This table gathers calculated values of volume per atom and density for 17 crystals that contain nitrogen. The calculations used PBEsol and were run in VASP. Unlike the other columns, the mean atomic mass follows from the composition.

```
crystal            volume per atom (Å³)  mean atomic mass (u)  density (g/cm³)
Ga2PN (R3m)                       15.74                    46              4.9
Tl2BiN3 (Cmmm)                    16.65                   110             11.0
AlIn7N8 (P3m1)                    14.76                    59              6.6
BN (P3m1)                          5.87                    12              3.5
Al7InN8 (Cm)                      11.02                    26              3.9
Al7GaN8 (P3m1)                    10.57                    23              3.6
TiNF (Pmmn)                       15.40                    27              2.9
Ti2AlN (P6_3/mmc)                 12.87                    34              4.4
AlGaAsN (P3m1)                    16.48                    46              4.7
W2N3 (P6_3/mmc)                   11.36                    82             12.0
Ga3AlN4 (P1)                      11.13                    37              5.4
Co3InN (Pm-3m)                    10.87                    61              9.3
ZrTiN2 (R-3m)                     10.57                    42              6.6
GaAlN2 (P3m1)                     10.91                    31              4.7
Si8N8O3 (Cm)                      12.04                    20              2.8
TiIN (Pmmn)                       20.69                    63              5.0
GaAlN2 (P-4m2)                    10.90                    31              4.8
```

- Crystals with a higher mean atomic mass tend to have a higher density as well.
- An exception appears for AlGaAsN and Ga3AlN4, where AlGaAsN has the higher mean atomic mass (46 u against 37 u) but a lower density (4.7 g/cm³ against 5.4 g/cm³).
- Comparing AlGaAsN and Ga3AlN4, the heavier atoms of AlGaAsN are more than offset by the room they occupy: the volume per atom is 16.48 Å³ against 11.13 Å³. This is why AlGaAsN is less dense.
- We see the same departure for TiIN compared with ZrTiN2. The mean atomic mass is higher for TiIN (63 u against 42 u), yet the density is lower for TiIN (5.0 g/cm³ against 6.6 g/cm³).
- Density is mean atomic mass over volume per atom, so the larger volume per atom of TiIN (20.69 Å³ against 10.57 Å³ for ZrTiN2) makes it the less dense crystal despite its heavier atoms.
- In this set, the density spans 2.8 g/cm³ (Si8N8O3) to 12.0 g/cm³ (W2N3).